Lattice parameter a and band gap of crystals with the fluorite structure

The table lists the calculated lattice parameter a and band gap of 8 crystals with the fluorite structure, obtained with TPSS in VASP.

```
crystal  a (Å)  band gap (eV)
NiCu2     5.41          0.000
CoSi2     5.32          0.000
NiSi2     5.39          0.000
NiPt2     5.72          0.000
SnO2      5.10          0.198
ZrO2      5.11          3.447
ThO2      5.61          4.612
BaCl2     7.35          6.002
```

The band gap of these crystals shows no clear dependence on their lattice parameter a. The band gap averages 0.000 eV among the 3 crystals that contain nickel and 2.852 eV among the rest.